# Computed volume per atom and density of crystals that contain sulfur

This table collects calculated values of volume per atom and density for 12 crystals that contain sulfur. The calculations used CHGNet 0.3.0+D3(BJ) as implemented in the chgnet package. No calculation enters the mean atomic mass. It is derived from the formula of each crystal.

```
crystal,mean atomic mass (u),volume per atom (Å³),density (g/cm³)
ZnCd2S3 (P3m1),64.40,23.1,4.6
WS2 (P6_3/mmc),82.65,17.8,7.7
GaInS2 (P-3m1),62.17,23.3,4.4
CuInS2 (I-42d),60.62,20.7,4.9
Ga4In4Se7S (Pm),82.69,25.7,5.3
HgS (P6_3mc),116.33,25.9,7.5
MoSeS (P-3m1),68.99,18.6,6.2
ZrS3 (P2_1/m),46.85,20.0,3.9
In2SeS (P-3m1),85.17,27.7,5.1
SnSeS (P6_3mc),76.58,23.5,5.4
ZrHfS4 (C2/m),66.33,22.3,4.9
KYS2 (R-3m),48.03,25.2,3.2
```

Among these crystals, WS2 reaches the highest density. The crystal with the lowest density is KYS2. Where the mean atomic mass is higher, the density is usually higher too. The tendency does not hold for In2SeS and MoSeS. Although the mean atomic mass is higher for In2SeS, at 85.17 u compared with 68.99 u, its density of 5.1 g/cm³ is lower than the 6.2 g/cm³ of MoSeS. The atoms in In2SeS are heavier than those in MoSeS. They also occupy more room, 27.7 Å³ per atom against 18.6 Å³. The volume difference is the larger effect, and it makes In2SeS the less dense crystal. Similar mean atomic masses need not mean similar densities. For WS2 and Ga4In4Se7S the mean atomic mass is 82.65 u and 82.69 u, while the density is 7.7 g/cm³ and 5.3 g/cm³.